### The volume per atom and density of crystals that contain aluminium

I ran BLYP+D3(BJ) calculations in the unnamed plane-wave code for 9 crystals that contain aluminium, and the table below gives the volume per atom and density that came out of them. The mean atomic mass is listed only for reference, since it follows from the formula rather than from the calculations.

| crystal | structure | volume per atom (Å³) | mean atomic mass (u) | density (g/cm³) |
|---|---|---|---|---|
| AlN | rock salt | 8.09 | 20 | 4.2 |
| Al2O3 | R-3c | 8.55 | 20 | 4.0 |
| AlN | zinc blende | 10.34 | 20 | 3.3 |
| Al2O3 | P-3m1 | 11.24 | 20 | 3.0 |
| AlNi | CsCl type | 11.39 | 43 | 6.2 |
| AlCu | CsCl type | 12.46 | 45 | 6.0 |
| AlRu | CsCl type | 13.01 | 64 | 8.2 |
| AlIr | CsCl type | 13.20 | 110 | 13.8 |
| AlAs | zinc blende | 22.42 | 51 | 3.8 |

The volume per atom ranges from 8.09 Å³ for AlN (rock salt) up to 22.42 Å³ for AlAs. The volume per atom and the mean atomic mass broadly go together here, so that a larger volume per atom usually comes with a higher mean atomic mass. Not every pair fits, though. AlAs has a volume per atom of 22.42 Å³ and AlRu one of 13.01 Å³, so AlAs is the one with the larger volume per atom, and still its mean atomic mass of 51 u is lower than the 64 u of AlRu. With a volume per atom of 13.01 Å³, AlRu is almost level with AlIr at 13.20 Å³, but the mean atomic mass is 64 u for AlRu and 110 u for AlIr.